Gap between filled and empty levels and maximum atomic spin moment of point defects in crystals that contain silicon

This table holds calculated gap between filled and empty levels and maximum atomic spin moment for 9 point defects in crystals that contain silicon. The method was PW91, run in SIESTA. The calculations used structures already relaxed with a different method, PBEsol.

```
crystal     crystal structure                                     defect  gap between filled and empty levels (eV)  max. spin moment of an atom (μB)
Si3N4                  P6_3/m  N vacancy (site 2 of 2), cell of 27 atoms                                       0.0                             0.203
LiSiBO4                   I-4         B-on-Si antisite, cell of 35 atoms                                       0.0                             0.185
TiSi3O8                  Immm                 As-doped, cell of 36 atoms                                       0.1                             0.634
Si3Ge3N8                   Pm                                    6.25% O                                       0.2                             0.394
Ge2SiN4                    Cc           N interstitial, cell of 29 atoms                                       0.3                             0.389
SiGe2Sn3N8                 Pm                                    6.25% C                                       0.3                             0.563
Si2GeN4                    Cc                  C-doped, cell of 28 atoms                                       0.9                             0.504
SiO2                   P3_221                  N-doped, cell of 27 atoms                                       1.0                             0.715
ZrHfSi2O8                 I-4                  N-doped, cell of 24 atoms                                       1.1                             0.640
```

With 0.634 μB and 0.640 μB, As-doped TiSi3O8 and N-doped ZrHfSi2O8 are nearly level in maximum atomic spin moment. In gap between filled and empty levels they differ clearly: 0.1 eV against 1.1 eV. Compare the maximum atomic spin moment with the gap between filled and empty levels. In most cases the crystal whose maximum atomic spin moment is larger also has the larger gap between filled and empty levels. As-doped TiSi3O8 is an exception. Its maximum atomic spin moment is larger than that of the N interstitial in Ge2SiN4 (0.634 μB against 0.389 μB). Yet its gap between filled and empty levels is smaller: 0.1 eV against 0.3 eV.